Calculated maximum atomic spin moment and gap between filled and empty levels of point defects in crystals that contain sulfur

The following table gives the maximum atomic spin moment and gap between filled and empty levels for 14 point defects in crystals that contain sulfur. Every entry is the result of an LDA calculation performed with GPAW. The crystal structures used here had previously been relaxed with r2SCAN.

| crystal | crystal structure | defect | max. spin moment of an atom (μB) | gap between filled and empty levels (eV) |
|---|---|---|---|---|
| MnGa2S4 | I-4 | Pb-doped, cell of 35 atoms | 4.083 | 0.44 |
| Cr2CdS4 | spinel | 12.5% P | 2.681 | 0.00 |
| VAg3Se3S | R3m | Cl-doped, cell of 32 atoms | 0.966 | 0.00 |
| FePS | P2_1/c | Mn-doped, cell of 36 atoms | 0.810 | 0.02 |
| CaB2S4 | Cccm | Sc-doped, cell of 42 atoms | 0.470 | 0.00 |
| CdSbS2Br | C2/m | 25% Se | 0.303 | 0.00 |
| Hg3S2Cl2 | I2_13 | 12.5% Se | 0.303 | 0.30 |
| BeS | zinc blende | Ge-doped, cell of 54 atoms | 0.286 | 0.00 |
| Li2In2SeS3 | C2 | 16.7% P | 0.273 | 0.00 |
| SiS2 | I-42d | Li-doped, cell of 24 atoms | 0.256 | 0.38 |
| Li3SbS3 | R-3 | Si-doped, cell of 28 atoms | 0.232 | 0.54 |
| ZnS | P6_3mc | 6.25% Sb | 0.213 | 0.00 |
| Cd5HgSe5S | R3 | Sb-doped, cell of 48 atoms | 0.176 | 0.00 |
| ZrPtSe2S2 | – | 8.33% I, sheet | 0.146 | 0.07 |

The maximum atomic spin moment gives little indication of the gap between filled and empty levels here. The two do not appear to be related in any clear way.